**Crystals that contain tin: density of states near the Fermi level, mean nearest-neighbour distance and formation energy**

This table collects calculated density of states near the Fermi level, mean nearest-neighbour distance and formation energy for 7 crystals that contain tin, obtained with r2SCAN as implemented in VASP 6.6.1. Mean atomic masses were obtained from the formulas, not from the calculations.

| crystal | mean atomic mass (u) | DOS within 0.2 eV of the Fermi level (states/eV per atom) | mean nearest-neighbour distance (Å) | formation energy (eV/atom) |
|---|---|---|---|---|
| SnBi (NiAs type) | 163.84 | 0.455 | 3.171 | 0.13 |
| SnSb2Te2Se2 (R-3m) | 110.77 | 0.296 | 2.970 | -0.10 |
| AgAu2Sn2 (P3m1) | 147.85 | 0.337 | 2.810 | -0.04 |
| CaCu2Sn2 (C2/m) | 80.92 | 0.346 | 2.672 | -0.34 |
| In2Cu3Sn (Amm2) | 89.83 | 0.349 | 2.645 | 0.16 |
| SnP3 (R-3m) | 52.91 | 0.214 | 2.331 | -0.02 |
| NbSnPb2O6 (I4/m) | 72.20 | 0.571 | 2.157 | -1.87 |

- At 3.171 Å, the mean nearest-neighbour distance of SnBi is the largest in the table, while NbSnPb2O6 has the smallest, 2.157 Å.
- On the whole, the mean atomic mass follows the mean nearest-neighbour distance, with a larger mean nearest-neighbour distance usually accompanied by a higher mean atomic mass.
- This does not hold for SnSb2Te2Se2 and AgAu2Sn2. The mean nearest-neighbour distance of SnSb2Te2Se2 is larger (2.970 Å against 2.810 Å), while its mean atomic mass is lower (110.77 u against 147.85 u).